Defect formation energy, outward shift of the neighbours and maximum shift of a host atom across a set of point defects in crystals that contain tin

Each row of the table is one of 14 point defects in crystals that contain tin, and the columns give the defect formation energy, outward shift of the neighbours and maximum shift of a host atom. These values were obtained by calculation with rev-vdW-DF2 in VASP.

| crystal | crystal structure | defect | defect formation energy (eV) | mean outward shift of neighbours (Å) | max. shift of a host atom (Å) |
|---|---|---|---|---|---|
| GeSnO2 | P4/nmm | O vacancy (next to 4 Ge), cell of 31 atoms | 4.194 | -0.004 | 0.06 |
| PtSnSe3S | P3m1 | Pt vacancy, cell of 23 atoms | 3.275 | -0.105 | 0.73 |
| TiSnTe2Se2 | Pm | Sn-on-Ti antisite, cell of 24 atoms | 2.161 | 0.197 | 0.35 |
| CdSn5O6 | P4mm | O vacancy (site 1 of 3), cell of 23 atoms | 3.872 | 0.047 | 0.17 |
| Mo3SnS8 | P-6m2 | Mo vacancy (site 1 of 2), cell of 35 atoms | 5.833 | 0.042 | 0.33 |
| PtSnS4 | P3m1 | Pt-on-S antisite (site 4 of 4), cell of 24 atoms | 1.741 | -0.095 | 0.24 |
| BaSnF4 | P4/nmm | F vacancy (next to 4 Ba), cell of 23 atoms | 5.909 | 0.082 | 1.25 |
| SnSeS | P6_3mc | Sn vacancy, cell of 23 atoms | 2.812 | -0.037 | 1.11 |
| Ge3SnTe2Se2 | R3m | Se vacancy (next to 3 Ge and 3 Sn), cell of 31 atoms | 2.380 | -0.137 | 0.23 |
| SnBiSbSe4 | R3m | Se-on-Sb antisite, cell of 28 atoms | 1.312 | 0.065 | 0.18 |
| MoSnS4 | P-6m2 | S vacancy (next to 3 Mo), +2.4% biaxial strain in the (0001) plane, cell of 23 atoms | 3.499 | 0.116 | 0.31 |
| SnPbO2 | P4mm | Pb vacancy, cell of 31 atoms | 3.154 | 0.189 | 0.19 |
| TiSn2Se6 | C2/m | Sn vacancy, cell of 26 atoms | 1.981 | -0.006 | 1.22 |
| Pt2SnSe6 | P-3m1 | Sn-on-Pt antisite, cell of 36 atoms | 0.017 | 0.173 | 0.19 |

The defect formation energy and the maximum shift of a host atom do not follow each other in any clear way across these crystals. Each defect is neutral, and its energy is for atoms exchanged with the pure elements.